**Calculated effective hole mass, effective electron mass and mean nearest-neighbour distance of crystals of space group P-6m2**

This table gives 6 crystals of space group P-6m2 and their effective hole mass, effective electron mass and mean nearest-neighbour distance. All values come from LDA calculations run in SIESTA 5.4.2.

<table>
<tr><th>crystal</th><th>hole mass (mₑ)</th><th>electron mass (mₑ)</th><th>mean nearest-neighbour distance (Å)</th></tr>
<tr><td>GePbC2</td><td>0.790</td><td>0.150</td><td>2.03</td></tr>
<tr><td>LiBiO2</td><td>0.228</td><td>1.709</td><td>2.27</td></tr>
<tr><td>BaLiAs</td><td>0.135</td><td>0.122</td><td>2.85</td></tr>
<tr><td>Pb6TeSe5</td><td>0.268</td><td>0.196</td><td>2.99</td></tr>
<tr><td>ZnBeS2</td><td>0.488</td><td>0.269</td><td>2.18</td></tr>
<tr><td>Al2PN</td><td>1.117</td><td>0.130</td><td>2.11</td></tr>
</table>

Most crystals with a larger effective hole mass show a smaller mean nearest-neighbour distance. Pb6TeSe5 goes against this tendency when set beside LiBiO2. Its effective hole mass is larger (0.268 mₑ against 0.228 mₑ). Its mean nearest-neighbour distance is larger (2.99 Å against 2.27 Å). The mean nearest-neighbour distance of Pb6TeSe5 is 2.99 Å. This is the largest value in the table. The mean nearest-neighbour distance of GePbC2 is the smallest, at 2.03 Å.